Worked example: the band gaps of crystals that contain boron

For 13 crystals that contain boron, the band gaps were computed with HSE06. The program used was VASP. The table summarises the results. The geometry of each crystal was fixed in advance by a relaxation with r2SCAN+D3(BJ). The column of mean atomic masses requires no calculation of this kind, since it is determined by the formula alone.

| crystal | structure | band gap (eV) | mean atomic mass (u) |
|---|---|---|---|
| AlB3N4 | Pmm2 | 3.900 | 14.4 |
| AlB3N4 | P-6m2 | 3.840 | 14.4 |
| B2PN | P-6m2 | 0.770 | 16.7 |
| InB2N3 | R32 | 0.000 | 29.7 |
| Al2GaB3N6 | P-6m2 | 2.227 | 20.0 |
| AlB2N3 | P-3m1 | 1.390 | 15.1 |
| Al2InB3N6 | P-6m2 | 0.000 | 23.8 |
| AlB3P4 | Pmm2 | 0.595 | 22.9 |
| AlB2N3 | R32 | 2.523 | 15.1 |
| Al3B5N8 | P-6m2 | 3.647 | 15.4 |
| AlB3Sb4 | Pmm2 | 0.000 | 68.3 |
| AlB7N8 | Fmm2 | 5.034 | 13.4 |
| Al3B5N8 | Amm2 | 4.057 | 15.4 |

The table suggests an inverse connection between band gap and mean atomic mass. Crystals with a larger band gap usually show a lower mean atomic mass. The trend does not hold for Al3B5N8 (P-6m2) and AlB2N3 (P-3m1). Although the band gap of Al3B5N8 (P-6m2) is larger (3.647 eV compared with 1.390 eV), its mean atomic mass of 15.4 u is higher than the 15.1 u of AlB2N3 (P-3m1).